### Computed Young's modulus, effective hole mass and effective electron mass for crystals of three elements

Here we compare 8 crystals of three elements by their Young's modulus, effective hole mass and effective electron mass. Every value comes from a BEEF-vdW calculation in VASP 6.6.1.

```
crystal,Young's modulus (GPa),hole mass (mₑ),electron mass (mₑ)
YGaO3 (cubic perovskite),254.54,0.8,0.5
LuGaO3 (cubic perovskite),249.99,0.8,0.5
Sr2SiO4 (I4/mmm),189.47,1.3,0.4
Sr2PbO4 (I4/mmm),123.25,1.6,0.4
ScAuO2 (R-3m),115.29,0.5,0.6
HfSiS4 (I4_1/amd),111.55,1.1,0.4
NaBeBi (P6_3/mmc),47.75,0.1,0.1
ScAuTe2 (R-3m),26.22,0.3,0.3
```

Where the Young's modulus is higher, the effective electron mass tends to be larger too. With a Young's modulus of 189.47 GPa, Sr2SiO4 outranks ScAuO2 at 115.29 GPa. Its effective electron mass, however, comes out smaller: 0.4 mₑ for Sr2SiO4 against 0.6 mₑ for ScAuO2. The mean Young's modulus reaches 186.51 GPa in the 5 crystals that contain oxygen and 61.84 GPa in the remaining crystals.